For each of 7 crystals of space group F-43m, the table gives the effective electron mass and band gap as calculated with PBEsol+U in Quantum ESPRESSO. Before the calculations reported here, each structure was relaxed using PBEsol.

<table>
<tr><th>crystal</th><th>electron mass (mₑ)</th><th>band gap (eV)</th></tr>
<tr><td>TiSiO4</td><td>3.87</td><td>4.3</td></tr>
<tr><td>Mg4SiGeO8</td><td>0.36</td><td>3.9</td></tr>
<tr><td>Mg4SiSnO8</td><td>0.33</td><td>3.1</td></tr>
<tr><td>SnSiO4</td><td>0.48</td><td>3.0</td></tr>
<tr><td>Mg4SiPbO8</td><td>0.24</td><td>1.7</td></tr>
<tr><td>BaSrVGaO6</td><td>1.62</td><td>1.5</td></tr>
<tr><td>ZnCdRh4O8</td><td>0.83</td><td>0.7</td></tr>
</table>

The band gap is largest for TiSiO4 and smallest for ZnCdRh4O8, at 4.3 eV and 0.7 eV respectively. Sorting by band gap does not bring the values of effective electron mass into any recognizable order.